Listed here are density, minimum direct gap, mean nearest-neighbour distance and formation energy for 14 crystals of two elements. The values were obtained from calculations with PBE in CP2K.

| crystal | structure | density (g/cm³) | minimum direct gap (eV) | mean nearest-neighbour distance (Å) | formation energy (eV/atom) |
|---|---|---|---|---|---|
| SiO2 | P6_522 | 1.811 | 5.8 | 1.6153 | -2.72 |
| TiO2 | P4_2/nmc | 4.331 | 2.5 | 1.8963 | -2.91 |
| ZrSe2 | Pca2_1 | 5.843 | 0.8 | 2.6609 | -1.24 |
| Ge3C5 | P-43m | 5.514 | 1.8 | 1.7892 | 0.72 |
| SiGe3 | P3m1 | 4.443 | 0.1 | 2.4517 | 0.04 |
| Si7Ge | R3m | 2.688 | 1.3 | 2.3703 | 0.01 |
| ZrO2 | P3_121 | 2.640 | 4.7 | 1.9736 | -3.15 |
| AlP | wurtzite | 2.302 | 2.4 | 2.3832 | -0.66 |
| InS | I4/mcm | 4.601 | 0.3 | 2.7263 | -0.48 |
| BAs | zinc blende | 5.081 | 3.3 | 2.0878 | 0.00 |
| Si5Sn | P3m1 | 3.140 | 0.4 | 2.4012 | 0.13 |
| TiO2 | P6_422 | 2.193 | 3.4 | 1.8221 | -3.01 |
| SiSn | wurtzite | 4.317 | 0.2 | 2.6336 | 0.19 |
| NaS | P-62m | 1.960 | 1.6 | 2.5409 | -0.85 |

In general, the mean nearest-neighbour distance is smaller where the minimum direct gap is larger. One exception is given by ZrSe2 and SiGe3, with values of minimum direct gap of 0.8 eV and 0.1 eV and values of mean nearest-neighbour distance of 2.6609 Å and 2.4517 Å. Here the crystal with the larger minimum direct gap, ZrSe2, has the larger mean nearest-neighbour distance. Averaged over the 4 crystals that contain oxygen, the minimum direct gap is 4.1 eV. The remaining crystals average 1.2 eV. The largest minimum direct gap in the table is found for SiO2 (5.8 eV), the smallest for SiGe3 (0.1 eV).